This table holds minimum direct gap and ionisation energy for 12 films that contain aluminium, all calculated in the unnamed plane-wave code at the r2SCAN+rVV10 level.

| crystal | crystal structure | film | minimum direct gap (eV) | ionisation energy (eV) |
|---|---|---|---|---|
| Cs3AlF6(110) | Fm-3m | 13.0 Å | 5.9 | 6.8 |
| NbAlO4(010) | Pbcn | 5.6 Å | 4.4 | 7.8 |
| AlN(110) | zinc blende | 18.6 Å | 3.5 | 5.9 |
| Al4As3P(10-10) | – | 14 Å, P at the surface | 2.1 | 5.7 |
| AlAs(10-10) | – | 14 Å, As at the surface | 2.0 | 5.6 |
| Al5As3P2(11-20) | R3m | 8.0 Å | 1.8 | 5.8 |
| AlGa3PN3(010) | Cm | 5.0 Å | 1.7 | 5.5 |
| Al4As3N(10-10) | – | 14 Å, N at the surface | 1.4 | 5.0 |
| Al3GaP2N2(11-20) | P3m1 | 8.7 Å | 1.3 | 5.3 |
| AlWO4(110) | C2/m | 4.8 Å | 1.3 | 5.2 |
| Al4SbAs3(10-10) | – | 14 Å, Sb at the surface | 1.1 | 4.7 |
| AlGaIn3P5(010) | Cm | 6.0 Å | 1.1 | 5.6 |

A larger minimum direct gap generally goes with a higher ionisation energy, though not in every case. Al4As3N(10-10) and AlGaIn3P5(010) break the pattern. Minimum direct gap: 1.4 eV for Al4As3N(10-10), 1.1 eV for AlGaIn3P5(010). Ionisation energy: 5.0 eV for Al4As3N(10-10), 5.6 eV for AlGaIn3P5(010), so the ionisation energy of Al4As3N(10-10) is lower.